We calculated the band gaps of 10 crystals that contain germanium with HSE06, running the calculations in VASP 6.6.1. The table gathers the results. The geometry of each crystal comes from an earlier relaxation with r2SCAN, a separate method. One column needs no calculation at all: the mean atomic mass comes straight from the formula.

```
crystal             mean atomic mass (u)  band gap (eV)
GeSn (P3m1)                         95.7          0.000
CdCu2GeS4 (Ama2)                    55.0          0.000
GeSn (zinc blende)                  95.7          0.000
Ge3C (P-4m2)                        57.5          0.000
TaSi3Ge3C (P3m1)                    61.9          0.000
Cu2HgGeSeS3 (Cm)                    71.9          0.981
Rb3AuGe4 (Pmmn)                     93.0          1.389
Zr2HfGeO8 (Amm2)                    46.8          4.185
Ga2Ge2O7 (C2/c)                     36.1          4.760
Sc2Ge2O7 (C2/c)                     31.6          6.280
```

In this table, band gap and mean atomic mass tend to pull against each other, with a larger band gap in most cases pairing with a lower mean atomic mass. Not every pair follows this rule. Rb3AuGe4 has a larger band gap than CdCu2GeS4 (1.389 eV against 0.000 eV), yet its mean atomic mass is higher: 93.0 u against 55.0 u. The 3 crystals that contain oxygen have a mean band gap of 5.075 eV. For the others the mean is 0.339 eV.